**Density, maximum atomic spin moment and mean nearest-neighbour distance of crystals of space group Amm2**

For this table I ran GPAW with PBEsol on 13 crystals of space group Amm2 and took their density, maximum atomic spin moment and mean nearest-neighbour distance from the output. These results don't show which of the crystals can be made. Some of them exist only on paper.

| crystal | density (g/cm³) | max. spin moment of an atom (μB) | mean nearest-neighbour distance (Å) |
|---|---|---|---|
| Co5IrW2 | 15.008 | 0.51 | 2.499 |
| Co3Rh3W2 | 13.913 | 0.60 | 2.559 |
| Mn3W3B4 | 12.632 | 1.84 | 2.090 |
| FePtB2 | 12.248 | 1.19 | 2.016 |
| FeCo2Mo3B3 | 9.032 | 1.26 | 2.210 |
| Hf2NbMoO8 | 8.983 | 1.52 | 2.094 |
| FeCo | 8.641 | 2.62 | 2.416 |
| Fe4Ge7Sn | 8.202 | 1.23 | 2.501 |
| NbMnC2 | 7.791 | 0.90 | 1.858 |
| Zr2VRu3Si3 | 7.714 | 0.83 | 2.507 |
| FeCo2NiB4 | 7.422 | 0.47 | 1.948 |
| VMnC2 | 6.801 | 0.47 | 1.804 |
| ZnCoCu4Pb2Se8 | 6.473 | 1.22 | 2.398 |

I looked for a trend between maximum atomic spin moment and density, but the values look scattered.